## Lattice parameter a, density of states near the Fermi level and lattice parameter b for a set of crystals of space group Pmmm

For 6 crystals of space group Pmmm I computed the lattice parameter a, density of states near the Fermi level and lattice parameter b with revPBE in Quantum ESPRESSO, and the results are collected in the table below.

| crystal | a (Å) | DOS within 0.2 eV of the Fermi level (states/eV per atom) | b (Å) |
|---|---|---|---|
| TiCu2Mo | 2.71 | 1.074 | 3.95 |
| TiNbCu2 | 2.78 | 0.993 | 3.92 |
| TiTaCu2 | 2.80 | 1.035 | 3.89 |
| TaAlB4 | 3.03 | 0.203 | 3.33 |
| NbAlB4 | 3.04 | 0.222 | 3.32 |
| VAlB4 | 2.98 | 0.326 | 3.14 |

- NbAlB4 has the largest lattice parameter a in the table at 3.04 Å, while TiCu2Mo has the smallest at 2.71 Å.
- The lattice parameter a and the density of states near the Fermi level broadly run against each other here: where the first is larger, the second is usually lower.
- The trend breaks for TiTaCu2 relative to TiNbCu2, where a larger lattice parameter a (2.80 Å rather than 2.78 Å) comes with a density of states near the Fermi level that is higher, namely 1.035 states/eV per atom rather than 0.993 states/eV per atom.
- In the sequence VAlB4 2.98 Å, NbAlB4 3.04 Å, TaAlB4 3.03 Å, the lattice parameter a changes direction along the way rather than moving one way throughout.